### Formation energy and band gap for a set of crystals of space group Cm that contain oxygen

This table holds 9 crystals of space group Cm that contain oxygen. For each one it gives the formation energy and band gap, as calculated with rVV10 in VASP.

```
crystal   formation energy (eV/atom)  band gap (eV)
GeSnO2                        -1.261          1.427
Zn5Ge3O8                      -1.229          0.000
CdSnO2                        -1.216          0.811
Cd5Ge3O8                      -1.034          0.000
SnPbO2                        -1.295          1.381
Cu3GeO4                       -0.736          0.000
GePb3O4                       -1.238          1.466
GeSn3O4                       -1.304          1.357
CuSnO2                        -0.958          0.000
```

Zn5Ge3O8 and GePb3O4 have nearly the same formation energy: -1.229 eV/atom and -1.238 eV/atom. Their band gap differs clearly, 0.000 eV against 1.466 eV. Crystals with a higher formation energy mostly have a smaller band gap. There are exceptions. Among the departures from this tendency is GePb3O4. Its formation energy of -1.238 eV/atom exceeds the -1.304 eV/atom of GeSn3O4, whereas its band gap (1.466 eV) is larger than the 1.357 eV found for GeSn3O4.